This entry collects 6 crystals that contain aluminium. For each one, the basal-plane product of resistivity and mean free path and minimum optical phonon frequency were calculated with PBE, and the runs were done in VASP 6.6.1.

| crystal | structure | basal-plane product of resistivity and mean free path (×10⁻¹⁶ Ω m²) | min. optical phonon at Γ (cm⁻¹) |
|---|---|---|---|
| Al3Ni2 | P-3m1 | 11.94 | 194.3 |
| AlB2 | P6/mmm | 10.74 | 286.2 |
| Al3Cu2 | P-3m1 | 12.13 | 116.9 |
| NbAlNiCu | P4mm | 5.90 | 147.1 |
| BaAl4 | I4/mmm | 19.59 | 75.2 |
| Al3Mo2 | I4/mmm | 11.79 | 135.4 |

By and large, the minimum optical phonon frequency and the basal-plane product of resistivity and mean free path move in opposite directions here: where the minimum optical phonon frequency is higher, the basal-plane product of resistivity and mean free path is usually smaller. A case that breaks the pattern is Al3Ni2. Its minimum optical phonon frequency of 194.3 cm⁻¹ is higher than the 147.1 cm⁻¹ of NbAlNiCu, and yet its basal-plane product of resistivity and mean free path, at 11.94 ×10⁻¹⁶ Ω m², is larger than the 5.90 ×10⁻¹⁶ Ω m² of NbAlNiCu. The highest minimum optical phonon frequency in the table belongs to AlB2, at 286.2 cm⁻¹. At the other end, BaAl4 has the lowest minimum optical phonon frequency, at 75.2 cm⁻¹.